**Crystals that contain indium compared by band gaps**

The rows hold 18 crystals that contain indium. Their band gaps are calculated values, obtained with SCAN in GPAW. The geometries come from an earlier relaxation with r2SCAN. Mean atomic masses follow from the formulas. They are not results of the calculations.

\begin{tabular}{lrr}
\hline
crystal & mean atomic mass (u) & band gap (eV) \\
\hline
GaIn3H12 (R-3m) & 26.64 & 0.756 \\
AlIn3O6 (R3) & 46.74 & 2.328 \\
AlInS3 (R3c) & 47.60 & 2.124 \\
ZnInNO (Pmc2\_1) & 52.55 & 0.406 \\
Al5InAs5P (Pm) & 54.61 & 1.456 \\
Ga3InP4 (P3m1) & 55.99 & 0.994 \\
GaInS3 (Cc) & 56.14 & 1.742 \\
Al3GaIn2As3P3 (Cm) & 58.17 & 1.705 \\
Al2Ga3InAs6 (P3m1) & 68.96 & 0.536 \\
AlIn2As2N (I-4m2) & 70.08 & 0.000 \\
AlIn2As2P (I-4m2) & 72.91 & 0.968 \\
InBSb2 (P-4m2) & 92.29 & 0.000 \\
InAs (rock salt) & 94.87 & 0.000 \\
GaIn4Sb3P2 (Cm) & 95.62 & 0.000 \\
In2TeS (Ima2) & 97.32 & 0.178 \\
InTlSe2 (I4/mcm) & 119.29 & 0.935 \\
InTe (I4/mcm) & 121.21 & 0.191 \\
In2AuPd2 (P3m1) & 127.89 & 0.000 \\
\hline
\end{tabular}

The 7 crystals that contain aluminium have a mean band gap of 1.302 eV. The others average 0.473 eV. Mean atomic mass and band gap run in opposite directions, as a rule. A higher mean atomic mass mostly comes with a smaller band gap. GaInS3 and GaIn3H12 go against this. GaInS3 has the higher mean atomic mass (56.14 u against 26.64 u) but the larger band gap (1.742 eV against 0.756 eV).